### Calculated density and mean nearest-neighbour distance for crystals that contain aluminium

This table covers 10 crystals that contain aluminium. Its columns hold the density and mean nearest-neighbour distance, which we obtain from PET-OMAD-S+D3(BJ) calculations in UPET. The mean atomic mass does not come from the calculations. It follows from the formula.

| crystal | density (g/cm³) | mean nearest-neighbour distance (Å) | mean atomic mass (u) |
|---|---|---|---|
| AlCuTe2 (I-42d) | 5.51 | 2.547 | 86.43 |
| AlIn3As4 (Pmm2) | 5.37 | 2.522 | 83.89 |
| AlIn2As3 (P3m1) | 5.21 | 2.518 | 80.23 |
| AlIn2As3 (C222) | 5.22 | 2.500 | 80.23 |
| AlIn2As3 (I-4m2) | 5.22 | 2.526 | 80.23 |
| AlInP2 (Pmn2_1) | 3.82 | 2.384 | 50.94 |
| AlB2As3 (P-3m1) | 4.83 | 2.072 | 45.56 |
| AlAgO2 (R-3m) | 6.83 | 2.064 | 41.71 |
| Sc3Al2N5 (R-3m) | 4.40 | 2.118 | 25.89 |
| AlN (NiAs type) | 4.10 | 2.025 | 20.49 |

We find the largest mean nearest-neighbour distance for AlCuTe2, at 2.547 Å, and the smallest mean nearest-neighbour distance for AlN, at 2.025 Å. On the whole, the crystals with the larger mean nearest-neighbour distance also have the higher mean atomic mass. AlIn2As3 (I-4m2) and AlIn3As4 break the tendency. The mean nearest-neighbour distance is larger for AlIn2As3 (I-4m2) (2.526 Å, against 2.522 Å), while the mean atomic mass is lower for AlIn2As3 (I-4m2) (80.23 u, against 83.89 u).